Listed below are 15 crystals of space group Imm2 that contain nitrogen together with their density, band gap and lattice parameter a. These quantities were computed at the r2SCAN+D3(BJ) level, and VASP 6.6.1 was used for all calculations.

```
crystal,density (g/cm³),band gap (eV),a (Å)
AlB7N8,2.3,2.66,2.5689
GaB3N4,3.1,1.93,2.6448
GaB7N8,2.7,1.56,2.5778
AgNO2,4.9,1.34,3.1910
InB3As2N2,4.3,0.64,3.1591
GaB3As2N2,3.7,0.45,3.0795
AlB3As2N2,3.3,0.32,3.0691
InB3N4,3.7,0.27,2.6806
B3SbN4,3.3,0.00,2.6229
Ga3In2As3N2,6.0,0.00,3.8260
ScB7N8,2.5,0.00,2.5981
AgSe2N,5.8,0.00,2.9358
ScB3N4,2.6,0.00,2.6491
AgS2N,4.4,0.00,2.7944
InB7N8,3.1,0.00,2.6121
```

On the whole, crystals with a larger lattice parameter a are found to have a higher density. Contrary to this tendency, InB3As2N2 has a larger lattice parameter a than AgSe2N (3.1591 Å against 2.9358 Å), while its density is lower (4.3 g/cm³ against 5.8 g/cm³).

The mean lattice parameter a amounts to 3.2834 Å for the 4 crystals that contain arsenic and to 2.7160 Å for the others. The lattice parameter a rises consistently along the series AlB7N8 2.5689 Å, GaB7N8 2.5778 Å, InB7N8 2.6121 Å, in which one element is exchanged for the one below it in the same group. Among the crystals considered, Ga3In2As3N2 has the largest lattice parameter a, at 3.8260 Å, while the smallest lattice parameter a, 2.5689 Å, is obtained for AlB7N8.